The table lists the change in volume per atom and maximum atomic spin moment of 12 point defects in crystals that contain oxygen. All values were calculated with PBEsol in VASP.

| crystal | crystal structure | defect | change in volume (%) | max. spin moment of an atom (μB) |
|---|---|---|---|---|
| TiZnO3 | R3c | 25% Al | -1.6 | 0.406 |
| TiO2 | Pnnm | V-doped, −1.2% biaxial strain in the (100) plane, cell of 24 atoms | -0.5 | 0.776 |
| MgZn3O4 | Pmc2_1 | 6.25% N | 0.4 | 0.406 |
| Li2ZnGeO4 | Pc | 6.25% N | 0.7 | 0.525 |
| BeO | P4_2/mnm | 6.25% N | 0.9 | 0.488 |
| ZrHf2TiO8 | Pm | 12.5% N | 1.0 | 0.348 |
| YZnGaO4 | R3m | Ag-doped, cell of 28 atoms | 1.9 | 0.386 |
| NbVO4 | Imm2 | 12.5% F | 3.1 | 1.847 |
| Al2GaInO6 | P-3m1 | Cd-doped, cell of 40 atoms | 3.3 | 0.216 |
| Li3PO4 | P-43n | Hg-doped, cell of 32 atoms | 6.8 | 0.375 |
| Li2MnFeO4 | Pmm2 | 25% Mg | 8.4 | 3.736 |
| SnSiO4 | C222_1 | 12.5% P | 10.4 | 0.367 |

In this set, the change in volume per atom does not follow the maximum atomic spin moment in any clear way. The largest change in volume per atom here is 10.4 %, for SnSiO4 with 12.5% P. The smallest is -1.6 %, for TiZnO3 with 25% Al. The 3 crystals that contain titanium have a mean change in volume per atom of -0.4 %. The others have a mean of 4.0 %.